Table of calculated mean nearest-neighbour distances: crystals of three elements

For 10 crystals of three elements, the mean nearest-neighbour distances were calculated with PBEsol using SIESTA 5.4.2, and the results are given in the table. No calculation is required for the mean atomic mass, which is determined by the formula.

| crystal | structure | mean atomic mass (u) | mean nearest-neighbour distance (Å) |
|---|---|---|---|
| AlIn3N4 | Cm | 53 | 2.03 |
| Cd3HgTe4 | R3m | 131 | 2.80 |
| HfWN2 | P-6 | 98 | 2.09 |
| WMoO6 | Pmma | 47 | 1.82 |
| KLaS2 | R-3m | 61 | 2.97 |
| LaMo2B2 | I4/mmm | 70 | 2.47 |
| LiBiO3 | R-3 | 53 | 2.12 |
| V3WO8 | Cmmm | 39 | 1.92 |
| Zn4TeS3 | P-43m | 61 | 2.40 |
| NbRuO4 | Cmmm | 43 | 2.00 |

Crystals with a larger mean nearest-neighbour distance tend to have a higher mean atomic mass as well. Counter to the trend, KLaS2 shows a mean atomic mass of 61 u, which is lower than the 98 u found for HfWN2, even though KLaS2 has the larger mean nearest-neighbour distance (2.97 Å against 2.09 Å). Values of the mean nearest-neighbour distance range from 1.82 Å for WMoO6 to 2.97 Å for KLaS2.